# Volume per atom, band gap and lattice parameter c for crystals of space group P2 that contain gold

Below are 9 crystals of space group P2 that contain gold with their volume per atom, band gap and lattice parameter c. Each value was computed in VASP at the PBEsol level.

| crystal | volume per atom (Å³) | band gap (eV) | c (Å) |
|---|---|---|---|
| In7Cu2Ag2Au | 19.98 | 0.0 | 5.4086 |
| ZnAgAuGeTe4 | 29.45 | 0.0 | 6.2250 |
| AgAu2PdSn16 | 24.58 | 0.0 | 6.6308 |
| AuPTe2O8 | 15.39 | 0.4 | 5.6399 |
| AuSbTe2O8 | 14.92 | 0.7 | 5.3823 |
| AuMo2SbO8 | 12.98 | 0.7 | 5.3905 |
| Ca2AgAu3Si2S8 | 21.84 | 0.7 | 8.1113 |
| La4Cu2AgAuSe8 | 23.42 | 1.0 | 7.6830 |
| Ca2Ag3AuSi2S8 | 20.67 | 1.1 | 6.9765 |

Top of the range in lattice parameter c: Ca2AgAu3Si2S8, 8.1113 Å. Bottom: AuSbTe2O8, 5.3823 Å. A larger lattice parameter c usually goes with a larger volume per atom in this table. Not all pairs follow the trend. Ca2AgAu3Si2S8 has a larger lattice parameter c than ZnAgAuGeTe4 (8.1113 Å vs. 6.2250 Å). Its volume per atom is smaller, though: 21.84 Å³ vs. 29.45 Å³. Split the table by whether the crystals contain oxygen. The 3 that do have a mean lattice parameter c of 5.4709 Å. The others have 6.8392 Å.